Calculated values of the volume per atom, band gap and density follow for 8 crystals of space group Fm-3m. The method is PBE+D3, and the program is GPAW. The mean atomic mass comes from the formula alone, not from the calculations.

| crystal | volume per atom (Å³) | band gap (eV) | mean atomic mass (u) | density (g/cm³) |
|---|---|---|---|---|
| K2SiF6 | 14.970 | 7.4 | 24.5 | 2.715 |
| Na3As | 21.811 | 0.3 | 36.0 | 2.739 |
| K2NaAlF6 | 13.911 | 6.9 | 24.2 | 2.890 |
| K3Bi | 39.930 | 0.3 | 81.6 | 3.392 |
| LaMg3 | 25.652 | 0.0 | 53.0 | 3.428 |
| CsKMg2F6 | 14.262 | 6.7 | 33.5 | 3.896 |
| LaCl3 | 22.355 | 2.5 | 61.3 | 4.554 |
| LaH3 | 10.481 | 0.0 | 35.5 | 5.621 |

The largest volume per atom belongs to K3Bi (39.930 Å³), the smallest volume per atom to LaH3 (10.481 Å³). The volume per atom and the mean atomic mass tend to rise together. An exception: K2SiF6, with a larger volume per atom than LaH3 (14.970 Å³ against 10.481 Å³), has a mean atomic mass of 24.5 u, which is lower than the 35.5 u of LaH3.

As a rule, PBE+D3 underestimates band gaps relative to measurement.